# Crystals of space group Pmn2_1 compared by band gap, mean nearest-neighbour distance and formation energy

For 10 crystals of space group Pmn2_1, the table gives band gap, mean nearest-neighbour distance and formation energy. Everything in it was computed with rev-vdW-DF2 in VASP.

\begin{tabular}{lrrr}
\hline
crystal & band gap (eV) & mean nearest-neighbour distance (Å) & formation energy (eV/atom) \\
\hline
WTe2 & 0.0 & 2.759 & -0.077 \\
NiCuPdSn & 0.0 & 2.664 & -0.222 \\
HgSe4S & 0.0 & 2.391 & 0.160 \\
WSnSe4 & 0.0 & 2.553 & -0.281 \\
W2TeS3 & 0.4 & 2.466 & -0.710 \\
SiSnTe2F2 & 0.5 & 2.218 & -1.217 \\
W2TeSe3 & 0.8 & 2.578 & -0.413 \\
W2Se3S & 0.9 & 2.502 & -0.651 \\
SnPbO2 & 1.4 & 2.200 & -1.291 \\
MgGeF4 & 4.2 & 2.008 & -2.790 \\
\hline
\end{tabular}

Going up in formation energy, the band gap mostly goes down: a higher formation energy tends to come with a smaller band gap. W2TeSe3 and W2TeS3 go against it. The formation energy of W2TeSe3 is higher than that of W2TeS3 (-0.413 eV/atom and -0.710 eV/atom), but the band gap of W2TeSe3 is larger: 0.8 eV compared with 0.4 eV.